**Computed densities of states near the Fermi level: crystals that contain vanadium**

The densities of states near the Fermi level shown here for 8 crystals that contain vanadium are calculated values. CP2K 2026.2 was used, with PBEsol as the method. The calculations were done on structures that had previously been relaxed with r2SCAN. The mean atomic mass column is obtained from the formula alone, not from the calculations.

```
crystal           DOS within 0.2 eV of the Fermi level (states/eV per atom)  mean atomic mass (u)
Ba2VPN4 (P4mm)                                                          0.2                  51.6
NbVC (P4/nmm)                                                           0.5                  52.0
TaV2Ge6 (C222)                                                          0.5                  79.8
TaNb3VN5 (R3m)                                                          0.5                  58.1
HfTi2VSi4 (Pmm2)                                                        0.6                  54.7
V2Co3PtSi2 (Pm)                                                         0.7                  66.2
V3WSi2 (Fmm2)                                                           1.0                  65.5
Ti2V (Cmcm)                                                             1.4                  48.9
```

For Ti2V, a density of states near the Fermi level of 1.4 states/eV per atom is calculated, which is the highest in the table. The lowest density of states near the Fermi level is that of Ba2VPN4, 0.2 states/eV per atom. No clear relation between density of states near the Fermi level and mean atomic mass is seen in this table.

These results do not indicate which of the crystals can be made. Some of them have so far existed only on paper.